Electron affinity, surface energy, mean nearest-neighbour distance and ionisation energy of films with (11-20) faces that contain carbon

The values in the table are computed ones: the electron affinity, surface energy, mean nearest-neighbour distance and ionisation energy of 10 films with (11-20) faces that contain carbon, from PBE runs in Quantum ESPRESSO.

<table>
<tr><th>crystal</th><th>crystal structure</th><th>film</th><th>electron affinity (eV)</th><th>surface energy (J/m²)</th><th>mean nearest-neighbour distance (Å)</th><th>ionisation energy (eV)</th></tr>
<tr><td>Cs2PdC2(11-20)</td><td>P-3m1</td><td>8.6 Å</td><td>1.6</td><td>0.3</td><td>2.1638</td><td>2.4</td></tr>
<tr><td>SrHfCO(11-20)</td><td>R3m</td><td>6.9 Å</td><td>2.1</td><td>1.2</td><td>2.1981</td><td>2.9</td></tr>
<tr><td>HfSiC2(11-20)</td><td>P3m1</td><td>6.7 Å</td><td>2.8</td><td>1.5</td><td>1.9387</td><td>3.8</td></tr>
<tr><td>Si2GeC(11-20)</td><td>P3m1</td><td>6.9 Å</td><td>4.3</td><td>0.3</td><td>2.0000</td><td>4.4</td></tr>
<tr><td>VTlC2(11-20)</td><td>R3m</td><td>5.2 Å</td><td>4.3</td><td>1.2</td><td>1.9632</td><td>4.5</td></tr>
<tr><td>LiBC(11-20)</td><td>P6_3/mmc</td><td>6.9 Å</td><td>3.4</td><td>2.8</td><td>1.7323</td><td>4.5</td></tr>
<tr><td>SnGeSiC(11-20)</td><td>P3m1</td><td>7.5 Å</td><td>4.4</td><td>0.8</td><td>2.0592</td><td>4.6</td></tr>
<tr><td>GePb3C2(11-20)</td><td>P3m1</td><td>4.0 Å</td><td>4.1</td><td>0.5</td><td>2.3173</td><td>4.6</td></tr>
<tr><td>WSiC2(11-20)</td><td>R3m</td><td>6.2 Å</td><td>4.6</td><td>1.9</td><td>1.8843</td><td>4.7</td></tr>
<tr><td>Si3C(11-20)</td><td>R3m</td><td>3.4 Å</td><td>4.2</td><td>0.7</td><td>1.9145</td><td>5.0</td></tr>
</table>

A higher ionisation energy is usually found in the crystals with a larger electron affinity, although not in every case. An example that breaks the trend is Si2GeC(11-20), which has a larger electron affinity than GePb3C2(11-20) (4.3 eV and 4.1 eV) but an ionisation energy that is lower (4.4 eV and 4.6 eV). Averaged over the 3 crystals that contain germanium, the electron affinity is 4.3 eV. For the remaining crystals the average is 3.3 eV.